In the following table, 9 crystals that contain hafnium are compared by their net spin moments per atom, as calculated with TPSS in VASP 6.6.1. The crystal structures were relaxed beforehand with r2SCAN. The mean atomic mass is not a calculated result but follows directly from the chemical formula.

<table>
<tr><th>crystal</th><th>net moment per atom (μB)</th><th>mean atomic mass (u)</th></tr>
<tr><td>HfVSiC (R3m)</td><td>0.147</td><td>67.38</td></tr>
<tr><td>HfTiBr6 (Fm-3m)</td><td>0.250</td><td>88.22</td></tr>
<tr><td>HfCo (CsCl type)</td><td>0.480</td><td>118.71</td></tr>
<tr><td>HfVCo2 (P4/mmm)</td><td>0.793</td><td>86.82</td></tr>
<tr><td>Hf2TiVO8 (Imm2)</td><td>0.083</td><td>48.65</td></tr>
<tr><td>Hf2TiNbO8 (Cmm2)</td><td>0.085</td><td>52.15</td></tr>
<tr><td>Hf2NbVO8 (Cmm2)</td><td>0.167</td><td>52.40</td></tr>
<tr><td>HfVO4 (I4_1md)</td><td>0.167</td><td>48.90</td></tr>
<tr><td>Hf3VO8 (P-4m2)</td><td>0.083</td><td>59.53</td></tr>
</table>

The 5 crystals that contain oxygen have a mean net spin moment per atom of 0.117 μB, compared with 0.417 μB for the rest. There is a general tendency for the mean atomic mass to be higher when the net spin moment per atom is larger. Against this tendency, the mean atomic mass of HfVO4 is lower than that of Hf3VO8, 48.90 u as opposed to 59.53 u, even though HfVO4 has the larger net spin moment per atom of the two (0.167 μB as opposed to 0.083 μB).